The table below lists the shear modulus and lattice parameter a of 11 crystals of the Cu3Au type, all calculated with MACE-MPA-0 in MACE.

| crystal | shear modulus (GPa) | a (Å) |
|---|---|---|
| Al3In | 15 | 4.2238 |
| RhRu3 | 204 | 3.8300 |
| PdIr3 | 156 | 3.8720 |
| ScGa3 | 43 | 4.1262 |
| NbNi3 | 75 | 3.6955 |
| TiNi3 | 97 | 3.6096 |
| YGa3 | 41 | 4.2835 |
| LaGa3 | 39 | 4.4696 |
| CoAg3 | 36 | 4.0403 |
| LaSn3 | 23 | 4.8003 |
| LuGa3 | 44 | 4.2088 |

Most crystals with a larger lattice parameter a show a lower shear modulus, but this holds as a tendency rather than a rule. Compare RhRu3 with TiNi3. Although RhRu3 has a larger lattice parameter a (3.8300 Å versus 3.6096 Å), its shear modulus is higher (204 GPa versus 97 GPa).

RhRu3 has the highest shear modulus in the table, at 204 GPa, and Al3In has the lowest shear modulus, at 15 GPa. A clear example of a group trend is ScGa3 43 GPa, YGa3 41 GPa, LaGa3 39 GPa: one element moves down its group, and with each step the shear modulus goes down.